Calculated formation energy and Debye temperature of crystals that contain scandium

Using PET-OMat-S in UPET 0.3.1, we calculate the formation energy and Debye temperature for each of 7 crystals that contain scandium. The table shows the values.

\begin{tabular}{lrrr}
\hline
crystal & structure & formation energy (eV/atom) & elastic Debye temperature (K) \\
\hline
NaScBi2As2 & Pmm2 & -0.385 & 164.4 \\
Lu3ScOs8 & P3m1 & -0.394 & 244.6 \\
Sc2CuAg & Heusler & -0.256 & 273.6 \\
ScInN2 & R3m & -0.810 & 411.1 \\
Sc6InSnC2 & Fm-3m & -0.765 & 512.5 \\
YSc3GaN5 & R3m & -1.492 & 610.0 \\
Sc4CN3 & Pm-3m & -1.506 & 760.8 \\
\hline
\end{tabular}

- NaScBi2As2 gives the lowest Debye temperature we find in this table, 164.4 K, while Sc4CN3 gives the highest Debye temperature, 760.8 K.
- Crystals with a higher Debye temperature mostly have a lower formation energy.
- Sc2CuAg and NaScBi2As2 go against this tendency: Sc2CuAg has the higher Debye temperature (273.6 K against 164.4 K), yet its formation energy is higher, -0.256 eV/atom against -0.385 eV/atom.
- The mean Debye temperature comes to 594.0 K for the 3 crystals that contain nitrogen and to 298.8 K for the others.